For this part of the work we calculated the density of states near the Fermi level, lattice parameter a and density of 7 crystals of the WC type, using revPBE as implemented in SIESTA, and the results are collected in the table below. We list the mean atomic mass only for reference, since it follows from the chemical formula and not from the calculations.

| crystal | DOS within 0.2 eV of the Fermi level (states/eV per atom) | mean atomic mass (u) | a (Å) | density (g/cm³) |
|---|---|---|---|---|
| WC | 0.144 | 97.9 | 2.932 | 15.294 |
| CdAg | 0.320 | 110.1 | 3.098 | 9.092 |
| CdPd | 0.393 | 109.4 | 3.081 | 9.890 |
| MoC | 0.220 | 54.0 | 2.926 | 8.534 |
| CdAu | 0.321 | 154.7 | 3.138 | 12.833 |
| MoGe | 0.415 | 84.3 | 3.216 | 8.517 |
| ZnCd | 0.305 | 88.9 | 3.021 | 7.634 |

- As the lattice parameter a becomes larger, the density of states near the Fermi level generally becomes higher as well, though a few crystals may depart from this pattern.
- Against this trend, WC combines a larger lattice parameter a than MoC (2.932 Å versus 2.926 Å) with a density of states near the Fermi level that is lower (0.144 states/eV per atom versus 0.220 states/eV per atom).
- Of all the entries, MoGe shows the largest lattice parameter a, namely 3.216 Å, and MoC the smallest, namely 2.926 Å.